**Computed formation energies for crystals that contain niobium**

Here are the formation energies I calculated for 8 crystals that contain niobium, using PBE as implemented in VASP. I included the mean atomic mass, though it comes from the formula alone and not from the calculations.

| crystal | mean atomic mass (u) | formation energy (eV/atom) |
|---|---|---|
| LiNbGeO5 (Pnma) | 31.6 | -2.265 |
| NaLiTaNbO6 (R3) | 40.0 | -2.621 |
| Sr3Zr2NbO9 (P-3m1) | 45.5 | -3.118 |
| Nb5VN6 (P-6m2) | 50.0 | -1.116 |
| CaNb2Pb3O9 (P-3m1) | 66.1 | -2.153 |
| TaNb2Fe3Si3 (Ima2) | 68.7 | -0.583 |
| NbV4GaSn2 (I4/mcm) | 75.5 | -0.035 |
| Nb6ZnSn (Pm-3) | 92.7 | -0.053 |

The highest formation energy belongs to NbV4GaSn2 and the lowest formation energy belongs to Sr3Zr2NbO9, with values of -0.035 eV/atom and -3.118 eV/atom. The formation energy and the mean atomic mass broadly go together here, so that a higher formation energy usually comes with a higher mean atomic mass. An example that does not follow the pattern is LiNbGeO5, whose formation energy of -2.265 eV/atom exceeds the -3.118 eV/atom of Sr3Zr2NbO9, while the mean atomic mass of LiNbGeO5 (31.6 u) is lower than that of Sr3Zr2NbO9 (45.5 u). The mean formation energy is -2.539 eV/atom for the 4 crystals that contain oxygen and -0.447 eV/atom for all the others.